# Longitudinal speed of sound, density and elastic constant C11 for a set of crystals of space group P3m1

Listed below are 8 crystals of space group P3m1 with their longitudinal speed of sound, density and elastic constant C11. These are calculated values, obtained with PBEsol in VASP. The mean atomic mass in the table is not a result of the calculations. It follows directly from the formula. Whether each of these crystals can be made is not something these calculations reveal, and a number of them exist only on paper.

| crystal | longitudinal speed of sound (km/s) | density (g/cm³) | C11 (GPa) | mean atomic mass (u) |
|---|---|---|---|---|
| Hf2TiCN2 | 6.78 | 11.2 | 504.22 | 74.1 |
| Ti2TaW3 | 4.81 | 14.3 | 328.39 | 138.0 |
| MgSnN2 | 6.27 | 5.1 | 215.76 | 42.8 |
| SrGaSnH | 4.06 | 5.4 | 117.14 | 69.3 |
| ZnBeCdTe3 | 3.72 | 5.6 | 78.08 | 94.9 |
| ZnBeHgTe3 | 3.47 | 6.5 | 77.65 | 109.6 |
| MgZnCd2Te4 | 3.38 | 5.3 | 60.63 | 103.1 |
| MgBeHg2Te4 | 3.14 | 6.3 | 59.90 | 118.1 |

The elastic constant C11 is highest for Hf2TiCN2 and lowest for MgBeHg2Te4, at 504.22 GPa and 59.90 GPa. There is a general tendency for the elastic constant C11 to be higher where the longitudinal speed of sound is higher. This does not hold for MgSnN2 and Ti2TaW3. The longitudinal speed of sound of MgSnN2 is higher, at 6.27 km/s against 4.81 km/s, but its elastic constant C11 is lower, at 215.76 GPa against 328.39 GPa. Taking separately the 4 crystals that contain tellurium, I find a mean elastic constant C11 of 69.06 GPa, compared with 291.38 GPa for the other crystals.